## Formation energy and lattice parameter a of crystals of space group P3m1 that contain nitrogen: calculated values

Below are 10 crystals of space group P3m1 that contain nitrogen. Their formation energy and lattice parameter a were computed at the LDA level with Quantum ESPRESSO.

```
crystal     formation energy (eV/atom)  a (Å)
In6SbAs3N2                        0.06  4.017
Ga6SbAs3N2                       −0.08  3.740
MgSnN2                           −0.52  3.390
Al4InPN6                         −0.99  3.207
ScGa2N3                          −1.10  3.228
Al5GaPN5                         −1.30  3.188
ScGaN2                           −1.34  3.327
TiNbV2N4                         −1.55  3.445
Hf2TiNb3N6                       −1.80  3.089
HfTiNbN3                         −1.93  3.070
```

For In6SbAs3N2 the lattice parameter a is 4.017 Å, the largest value in the table. For HfTiNbN3 it is 3.070 Å, the smallest value. Next we compare the formation energy with the lattice parameter a. Crystals with a higher formation energy mostly have a larger lattice parameter a as well. An example against the trend is Al4InPN6 compared with TiNbV2N4. With −0.99 eV/atom against −1.55 eV/atom, Al4InPN6 has the higher formation energy. Its lattice parameter a, however, is smaller: 3.207 Å against 3.445 Å.